Formation energy, density and bulk modulus of crystals that contain palladium

The values in the following table are the formation energy, density and bulk modulus of 19 crystals that contain palladium. I obtained them from PBE calculations carried out in GPAW.

```json
[
  {"crystal": "PdPt3", "structure": "Cu3Au type", "formation energy (eV/atom)": -0.0204, "density (g/cm³)": 18.49, "bulk modulus (GPa)": 226},
  {"crystal": "Pd3Ir", "structure": "Cu3Au type", "formation energy (eV/atom)": 0.1454, "density (g/cm³)": 14.16, "bulk modulus (GPa)": 212},
  {"crystal": "Pd3Pt", "structure": "Cu3Au type", "formation energy (eV/atom)": -0.0164, "density (g/cm³)": 13.91, "bulk modulus (GPa)": 189},
  {"crystal": "PdPtSi", "structure": "half-Heusler", "formation energy (eV/atom)": -0.6610, "density (g/cm³)": 11.57, "bulk modulus (GPa)": 182},
  {"crystal": "Pd3Ge", "structure": "Cu3Au type", "formation energy (eV/atom)": -0.3710, "density (g/cm³)": 10.71, "bulk modulus (GPa)": 160},
  {"crystal": "Pd2Si", "structure": "antifluorite", "formation energy (eV/atom)": -0.6002, "density (g/cm³)": 8.48, "bulk modulus (GPa)": 159},
  {"crystal": "PdSi", "structure": "P2_13", "formation energy (eV/atom)": -0.3564, "density (g/cm³)": 7.64, "bulk modulus (GPa)": 148},
  {"crystal": "PdSi", "structure": "NiAs type", "formation energy (eV/atom)": -0.3788, "density (g/cm³)": 7.01, "bulk modulus (GPa)": 147},
  {"crystal": "Au3Pd", "structure": "Cu3Au type", "formation energy (eV/atom)": -0.0668, "density (g/cm³)": 16.60, "bulk modulus (GPa)": 144},
  {"crystal": "InPd", "structure": "CsCl type", "formation energy (eV/atom)": -0.4893, "density (g/cm³)": 10.21, "bulk modulus (GPa)": 114},
  {"crystal": "LuPd2", "structure": "I4/mmm", "formation energy (eV/atom)": -0.7803, "density (g/cm³)": 11.52, "bulk modulus (GPa)": 110},
  {"crystal": "LiPd2Sb", "structure": "Heusler", "formation energy (eV/atom)": -0.5986, "density (g/cm³)": 8.76, "bulk modulus (GPa)": 106},
  {"crystal": "LuZnAlPd", "structure": "F-43m", "formation energy (eV/atom)": -0.5948, "density (g/cm³)": 8.82, "bulk modulus (GPa)": 99},
  {"crystal": "MgPd", "structure": "CsCl type", "formation energy (eV/atom)": -0.7200, "density (g/cm³)": 6.70, "bulk modulus (GPa)": 93},
  {"crystal": "YZnAlPd", "structure": "F-43m", "formation energy (eV/atom)": -0.6155, "density (g/cm³)": 6.54, "bulk modulus (GPa)": 93},
  {"crystal": "YPdBi", "structure": "half-Heusler", "formation energy (eV/atom)": -0.9623, "density (g/cm³)": 8.84, "bulk modulus (GPa)": 79},
  {"crystal": "LiMgCdPd", "structure": "F-43m", "formation energy (eV/atom)": -0.4609, "density (g/cm³)": 6.03, "bulk modulus (GPa)": 66},
  {"crystal": "Mg3Pd", "structure": "Cu3Au type", "formation energy (eV/atom)": -0.3579, "density (g/cm³)": 4.01, "bulk modulus (GPa)": 62},
  {"crystal": "Li2PdH4", "structure": "I4/mmm", "formation energy (eV/atom)": -0.3035, "density (g/cm³)": 3.11, "bulk modulus (GPa)": 32}
]
```

No crystal here exceeds the bulk modulus of PdPt3, which is 226 GPa, and none falls below that of Li2PdH4, which is 32 GPa. I see a general tendency for the bulk modulus to be higher in crystals whose density is higher. Compare LuPd2 and Pd2Si. Although the density of LuPd2 (11.52 g/cm³) is higher than that of Pd2Si (8.48 g/cm³), the bulk modulus of LuPd2 (110 GPa) is lower than that of Pd2Si (159 GPa). Taking only the 3 crystals that contain platinum, I get a mean bulk modulus of 199 GPa. For the rest the mean is 114 GPa.